Calculation record: work function and net spin moment per atom of films with (110) faces that contain cobalt

For 9 films with (110) faces that contain cobalt, the work function and net spin moment per atom were calculated with AM05, using SIESTA, and are listed below. The crystal structures were relaxed beforehand with PBEsol.

```
crystal             crystal structure                    film  work function (eV)  net moment per atom (μB)
Co2Ni(110)                     I4/mmm                   8.6 Å               4.508                      1.35
MnFeCo2Ni2Pt2(110)                  –  8 Å, Fe at the surface               4.853                      1.46
VAlFeCo(110)                    F-43m                   6.0 Å               4.506                      0.05
MnCo2Ni2CuPt2(110)                  –  8 Å, Cu at the surface               4.896                      1.10
FeCo2Ni3(110)                    P4mm                   6.9 Å               4.439                      1.36
MnCoNiPt(110)                       –  8 Å, Mn at the surface               4.700                      1.56
MnCo2Ni2Pt2W(110)                   –   8 Å, W at the surface               4.941                      0.75
Co5Pd(110)                     P4/mmm                   3.6 Å               4.515                      1.57
CoGe(110)                   CsCl type                  10.2 Å               4.485                      0.22
```

Ordering the crystals by work function gives no recognisable order in the net spin moment per atom. MnCo2Ni2Pt2W(110) shows the largest work function in the table, 4.941 eV. The smallest work function, 4.439 eV, belongs to FeCo2Ni3(110).